The table below lists the basal-plane phonon-limited resistivity at 300 K, elastic constant C33, mean nearest-neighbour distance and lattice parameter c of 7 crystals with the hcp structure, calculated with r2SCAN in the unnamed plane-wave code.

| crystal | basal-plane phonon-limited resistivity at 300 K (μΩ cm) | C33 (GPa) | mean nearest-neighbour distance (Å) | c (Å) |
|---|---|---|---|---|
| Na | 2.9 | 16 | 3.758 | 6.1704 |
| Lu | 73.5 | 90 | 3.396 | 5.4536 |
| Sc | 85.1 | 97 | 3.230 | 5.1916 |
| Zr | 44.7 | 170 | 3.190 | 5.1671 |
| Be | 2.9 | 397 | 2.208 | 3.5585 |
| Ru | 7.2 | 700 | 2.642 | 4.2649 |
| Os | 8.6 | 886 | 2.676 | 4.3198 |

Every crystal holds the same place whether the table is sorted by mean nearest-neighbour distance or by lattice parameter c. Among these crystals, the largest mean nearest-neighbour distance belongs to Na, at 3.758 Å, and the smallest to Be, at 2.208 Å.